## Results for crystals that contain aluminium: density and volume per atom

This table holds calculated density and volume per atom for 7 crystals that contain aluminium. The calculations were done in VASP at the B3PW91 level. Unlike the other columns, the mean atomic mass is taken from the formula, not from the calculations.

| crystal | structure | density (g/cm³) | volume per atom (Å³) | mean atomic mass (u) |
|---|---|---|---|---|
| AlCuHg2Se4 | I-4 | 6.55 | 25.6 | 100.9 |
| AlCdCuHgSe4 | I-4 | 5.87 | 25.5 | 89.9 |
| AlCd2CuSe4 | I-4 | 5.16 | 25.4 | 78.9 |
| AlIn3O4 | Amm2 | 5.37 | 16.8 | 54.4 |
| AlInO2 | I4mm | 4.79 | 15.1 | 43.4 |
| Al3InO4 | Amm2 | 3.84 | 14.0 | 32.5 |
| AlO | I4/mmm | 2.80 | 12.8 | 21.5 |

The highest density in the table belongs to AlCuHg2Se4, at 6.55 g/cm³. The lowest belongs to AlO, at 2.80 g/cm³. Crystals with a higher density mostly have a larger volume per atom as well. Compare AlIn3O4 with AlCd2CuSe4. The density of AlIn3O4 is higher (5.37 g/cm³ against 5.16 g/cm³), while its volume per atom is smaller (16.8 Å³ against 25.4 Å³), contrary to the tendency. Recall that the density follows from two quantities, the mean atomic mass and the volume per atom, as their quotient. Taking the mass in u and the volume in Å³, one multiplies by 1.6605 to arrive at g/cm³.